Results for crystals of space group P4_32_12: band gaps

The table below lists the band gaps of 6 crystals of space group P4_32_12, calculated with LDA in GPAW 26.7.0. Unlike the other columns, the mean atomic mass comes straight from the formula and not from the calculations.

| crystal | mean atomic mass (u) | band gap (eV) |
|---|---|---|
| CO2 | 14.7 | 6.517 |
| SiO2 | 20.0 | 5.537 |
| Ge | 72.6 | 0.519 |
| Ba3Sn2 | 129.9 | 0.499 |
| Ba3Pb2 | 165.3 | 0.416 |
| Ba3Si2 | 93.6 | 0.377 |

If you compare the band gap and the mean atomic mass column, you will see that a larger band gap mostly goes with a lower mean atomic mass. Ba3Sn2 and Ba3Si2 go against this tendency. The band gap is 0.499 eV for Ba3Sn2 and 0.377 eV for Ba3Si2, so it is larger for Ba3Sn2, but the mean atomic mass of Ba3Sn2 is higher: 129.9 u compared with 93.6 u. Keep in mind that LDA usually gives band gaps that are smaller than measured.